Sheets that contain selenium: minimum direct gap and ionisation energy

Each row of the table is one of 9 sheets that contain selenium. The columns give the minimum direct gap and ionisation energy from LDA calculations. Quantum ESPRESSO 7.5 was used for all of them. The atomic positions and cells had already been relaxed with PBE+D3(BJ).

```
crystal                             form  minimum direct gap (eV)  ionisation energy (eV)
WSe2                            4 layers                      1.6                     5.1
WMoSe4                      single layer                      1.5                     5.5
MoSe2                           5 layers                      1.5                     5.2
HfSe2      parallel, Se over a deeper Se                      1.4                     5.7
InSe       turned 180°, Se over a hollow                      0.9                     5.8
In4Te2SeS                       2 layers                      0.9                     5.5
As2Se3                      single layer                      0.9                     5.4
SnSe2                           2 layers                      0.8                     6.1
Bi2Se2S                         2 layers                      0.5                     5.9
```

The range of the minimum direct gap runs from 0.5 eV for Bi2Se2S to 1.6 eV for WSe2. The minimum direct gap and the ionisation energy tend to move in opposite directions. A larger minimum direct gap mostly comes with a lower ionisation energy. HfSe2 and As2Se3 do not fit the tendency. HfSe2 has a larger minimum direct gap (1.4 eV, against 0.9 eV for As2Se3). Its ionisation energy is higher all the same (5.7 eV, against 5.4 eV).